Below are 13 antimony-doped crystals with their substitution energy and density of states near the Fermi level. The values come from PBEsol calculations run in GPAW 26.7.0.

| crystal | crystal structure | defect | substitution energy (eV) | DOS within 0.4 eV of the Fermi level (states/eV per atom) |
|---|---|---|---|---|
| ZrCo2Si2 | I4/mmm | Sb-doped, cell of 25 atoms | 2.127 | 0.614 |
| GePb | P3m1 | Sb-doped, cell of 24 atoms | 0.360 | 0.447 |
| TaNbW2C4 | P3m1 | Sb-doped, cell of 32 atoms | 6.575 | 0.391 |
| Cu3AsSe4 | I-42m | Sb-doped, cell of 32 atoms | -0.209 | 0.389 |
| PdPtSiGe | P2_1/m | Sb-doped, cell of 32 atoms | 0.748 | 0.287 |
| Y3Si2I | P-3m1 | Sb-doped, cell of 24 atoms | -1.071 | 0.282 |
| SiSn | R-3m | Sb-doped, cell of 28 atoms | 0.064 | 0.264 |
| CoNi3Si8 | Pmmm | Sb-doped, cell of 24 atoms | 1.942 | 0.256 |
| CaIn2Si2 | Cmm2 | Sb-doped, cell of 30 atoms | -0.513 | 0.209 |
| GeSn | R3m | Sb-doped, cell of 30 atoms | 0.280 | 0.207 |
| Si5Sn2 | R3m | Sb-doped, cell of 42 atoms | 0.521 | 0.167 |
| SiGe2Sn | R3m | Sb-doped, cell of 28 atoms | 0.542 | 0.158 |
| Ge7SnC4 | Cm | Sb-doped, cell of 36 atoms | 0.857 | 0.118 |

No clear trend links the densities of states near the Fermi level to the substitution energies in these data. The 5 crystals that contain tin have a mean density of states near the Fermi level of 0.183 states/eV per atom. For the others, the mean is 0.359 states/eV per atom. Among these crystals, Sb-doped ZrCo2Si2 has the highest density of states near the Fermi level (0.614 states/eV per atom) and Sb-doped Ge7SnC4 the lowest density of states near the Fermi level (0.118 states/eV per atom).